# Formation energy, band gap and volume per atom in a set of crystals of space group C2/m that contain carbon

This table gives calculated values of the formation energy, band gap and volume per atom for 8 crystals of space group C2/m that contain carbon, with every calculation done in GPAW at the LDA level.

```
crystal    formation energy (eV/atom)  band gap (eV)  volume per atom (Å³)
CaC2                            0.093          1.952                15.072
Nb6C5                          -0.726          0.000                11.660
W6C5                            0.030          0.000                10.552
Ca2MgC3N6                      -0.975          3.532                12.495
CaMg2C3N6                      -0.889          3.629                11.402
Si5C                            0.261          0.000                15.992
BaCO3                          -2.518          4.179                14.788
Ta3WC4                         -0.490          0.000                10.533
```

Among the 3 crystals that contain calcium, the band gap averages 3.038 eV, whereas the other crystals average 0.836 eV. There is a tendency in the table for a higher formation energy to go together with a smaller band gap, even if not every crystal fits it. Not all crystals fit this pattern, as the case of CaC2 and Nb6C5 shows: the formation energy of CaC2 is higher (0.093 eV/atom against -0.726 eV/atom), while its band gap is larger (1.952 eV against 0.000 eV).